Electron affinity and band gap of films with (11-20) faces from calculation

I ran revPBE calculations in GPAW for 7 films with (11-20) faces, and the table gives the electron affinity and band gap that came out of them. The crystal structures used here had already been relaxed with PBE.

```
crystal,crystal structure,film,electron affinity (eV),band gap (eV)
MgHgS2(11-20),R3m,8.3 Å,4.317,1.771
AlGaAsN(11-20),R3m,7.1 Å,3.835,0.838
AlInAsP(11-20),R3m,8.2 Å,3.831,1.407
GaInP2(11-20),P3m1,8.1 Å,3.626,1.751
BN(11-20),wurtzite,5.1 Å,2.458,3.977
CaClF(11-20),P6_3/mmc,5.9 Å,1.659,4.932
KNaCl2(11-20),R-3m,6.4 Å,1.524,4.107
```

The largest electron affinity in the table belongs to MgHgS2(11-20), at 4.317 eV, and the smallest to KNaCl2(11-20), at 1.524 eV. Crystals with a larger electron affinity mostly have a smaller band gap. MgHgS2(11-20) and AlInAsP(11-20) go against this: with 4.317 eV against 3.831 eV, MgHgS2(11-20) has the larger electron affinity, while its band gap (1.771 eV) is larger than that of AlInAsP(11-20) (1.407 eV).